This table covers 6 crystals of space group P4_2/nmc. For each, the birefringence and band gap were computed with PBEsol. VASP was used.

```
crystal  birefringence, extraordinary less ordinary index  band gap (eV)
NaBH4                                              -0.025           6.00
CsClO4                                              0.000           5.66
RbClO4                                              0.001           5.56
KClO4                                               0.003           5.52
LiClO4                                              0.049           5.51
NaClO4                                              0.002           5.08
```

On the whole, the birefringence is lower in crystals whose band gap is larger. The trend is not without exceptions. KClO4 is an exception. Its band gap is larger than that of NaClO4 (5.52 eV against 5.08 eV). Yet its birefringence, 0.003, is higher than that of NaClO4, 0.002.